**Table of copper interstitials with maximum shift of a host atom and defect formation energy**

The following table holds maximum shift of a host atom and defect formation energy of 6 copper interstitials, as computed with PBEsol in GPAW.

```
crystal      crystal structure                             defect  max. shift of a host atom (Å)  defect formation energy (eV)
Ge2BiSb3Te8                 Pm  Cu interstitial, cell of 29 atoms                           0.38                         0.527
Si3Ge2                    C2/m  Cu interstitial, cell of 31 atoms                           0.07                         1.486
CsRbPdCl6                F-43m  Cu interstitial, cell of 37 atoms                           0.44                        −0.325
GeSe                       R3m  Cu interstitial, cell of 33 atoms                           0.28                         1.363
NaCl                 rock salt  Cu interstitial, cell of 33 atoms                           0.32                         4.122
SiGe                      P3m1  Cu interstitial, cell of 33 atoms                           0.15                         1.485
```

The maximum shift of a host atom spans from 0.07 Å for the Cu interstitial in Si3Ge2 to 0.44 Å for the Cu interstitial in CsRbPdCl6. We see a general tendency for a larger maximum shift of a host atom to go with a lower defect formation energy. Compare the Cu interstitial in NaCl with the Cu interstitial in SiGe: the maximum shift of a host atom of the Cu interstitial in NaCl is larger (0.32 Å against 0.15 Å), and still its defect formation energy is higher, at 4.122 eV against 1.485 eV.

Defect energies refer to neutral defects, with atoms exchanged with the pure elements.